Here we look at 18 crystals that contain oxygen. Their mean nearest-neighbour distance, Young's modulus, elastic constant C12 and elastic constant C33 were calculated with SevenNet-0, using SevenNet 0.13.0, and are given in the table.

```
crystal     structure  mean nearest-neighbour distance (Å)  Young's modulus (GPa)  C12 (GPa)  C33 (GPa)
IrO2           rutile                               1.9833                    182        217        472
ZrO2         P4_2/mnm                               2.1302                    204        152        389
ZrNbSi2O8       I-4m2                               1.7284                    201         70        385
Nb3RuO8           R-3                               2.0516                    178        199        342
LuAlO3            R3m                               1.9375                    214        130        292
ZrGe2O6         P-31m                               1.9367                    258        145        286
MgTiO3           R-3c                               1.9782                    228        176        249
BaHfSO2        P4/mmm                               2.3796                    181        128        229
ScAl2InO6          R3                               1.9375                    222        153        228
Mg5Cd2O7       I4/mmm                               2.1192                    168        105        210
La3Si2N3O4      I-4m2                               2.1063                    240        175        205
MgCuO3            R-3                               1.9524                    128        121        193
BaTiO2            R3m                               2.0838                     44         56        153
Mg4OF6       P4_2/nmc                               2.0217                     91         70        148
Ba2GaAuO4      P4/mmm                               2.3093                    102         86        108
MoO3           P4/nmm                               1.8270                    136        148         52
AlAgSeO           R3m                               2.3569                     45         99         47
K2O               P-3                               2.6464                     15         18         18
```

Crystals with a higher Young's modulus mostly also have a higher elastic constant C12. This does not hold for ZrGe2O6 and IrO2, though: the Young's modulus of ZrGe2O6 is higher (258 GPa compared with 182 GPa), yet its elastic constant C12 is lower than that of IrO2 (145 GPa compared with 217 GPa). Looking at the Young's modulus, the two ends are ZrGe2O6 (258 GPa) and K2O (15 GPa). The Young's modulus is almost the same for IrO2 (182 GPa) and BaHfSO2 (181 GPa), while the elastic constant C12 differs clearly: 217 GPa against 128 GPa. Whether all of these crystals can be made is not something these calculations answer, and a few exist only on paper.